# Crystals that contain phosphorus compared by volume per atom and band gap

Calculations with MS2 in VASP 6.6.1 gave the volume per atom and band gap of the 9 crystals that contain phosphorus in this table.

```
crystal     structure  volume per atom (Å³)  band gap (eV)
ScAlP2           P3m1                  23.4            1.9
Ca3Ag3BiP2        P-6                  21.9            0.0
NbP            I4_1md                  15.8            0.0
Al2AsP            R3m                  21.6            1.7
BaRh2P2        I4/mmm                  19.5            0.0
AlBP2             R3m                  15.9            1.0
Al2Ga2AsP3       Amm2                  20.9            1.7
Ca2SnPI3       P4/mmm                  33.8            0.0
BP           wurtzite                  11.6            1.4
```

Of these, Ca2SnPI3 has the largest volume per atom (33.8 Å³) and BP the smallest volume per atom (11.6 Å³). Here the band gap does not follow the volume per atom in any clear pattern.